Crystals that contain tin: mean nearest-neighbour distance and band gap

Using PBE in the unnamed code, we calculated the mean nearest-neighbour distance and band gap of 8 crystals that contain tin, and the results are listed below. Mean atomic mass needs no calculation of the crystal. It is fixed by the formula.

| crystal | structure | mean atomic mass (u) | mean nearest-neighbour distance (Å) | band gap (eV) |
|---|---|---|---|---|
| ZrSi2Ge2SnN8 | Pm | 37.39 | 1.83 | 1.821 |
| Ba3Ti2SnO9 | Cmmm | 51.36 | 2.17 | 2.288 |
| ZrSnPb2O6 | Amm2 | 72.03 | 2.16 | 2.329 |
| GeSnBi2Sb2S8 | P2 | 79.24 | 2.63 | 0.000 |
| GaSn | Imm2 | 94.22 | 2.84 | 0.000 |
| CuAg2Sn | P-6m2 | 99.50 | 2.79 | 0.000 |
| SnPb2SeS2 | I4mm | 112.70 | 2.82 | 0.634 |
| Pt5SnPb | P4/mmm | 185.90 | 2.83 | 0.000 |

Crystals with a larger band gap tend to have a smaller mean nearest-neighbour distance, though there are exceptions. Exceptions exist. For SnPb2SeS2, the band gap is 0.634 eV and the mean nearest-neighbour distance 2.82 Å, for GeSnBi2Sb2S8 they are 0.000 eV and 2.63 Å, so the band gap of SnPb2SeS2 is larger while its mean nearest-neighbour distance is larger.